# Calculated volume per atom and formation energy of crystals of space group P3m1

We calculated the volume per atom and formation energy of 7 crystals of space group P3m1. The method was r2SCAN, and the runs were done in the unnamed plane-wave code.

```
crystal	volume per atom (Å³)	formation energy (eV/atom)
CoCuSbP	15.61	-0.04
Sr3SnSe	38.98	-1.04
HfWMoC3	10.97	-0.30
ScAlBN3	10.21	-1.08
AlIn2Sb3	33.19	-0.24
AlGaSbN	19.06	0.03
Al3SbAsP	24.12	-0.49
```

Does the volume per atom follow the formation energy? In this table, not in any clear way. Sr3SnSe has the largest volume per atom here, 38.98 Å³. ScAlBN3 has the smallest, 10.21 Å³.